**Crystals that contain niobium: band gap and bulk modulus**

For 6 crystals that contain niobium I computed the band gap and bulk modulus with LDA in VASP 6.6.1, and the results are collected in the table below.

```
crystal             band gap (eV)  bulk modulus (GPa)
Nb2Cr2CN (P4mm)             0.000                 315
Na2TaNbO6 (R3)              2.702                 146
NbP (I4_1md)                0.000                 209
NbAlPb2O6 (P4/mmm)          0.719                 199
Li2TaNbN4 (C2/m)            0.912                 157
TaNb3C4 (Pm-3m)             0.000                 340
```

On the whole, a larger band gap goes along with a lower bulk modulus in this set. One thing to bear in mind is that LDA usually gives band gaps that are smaller than measured.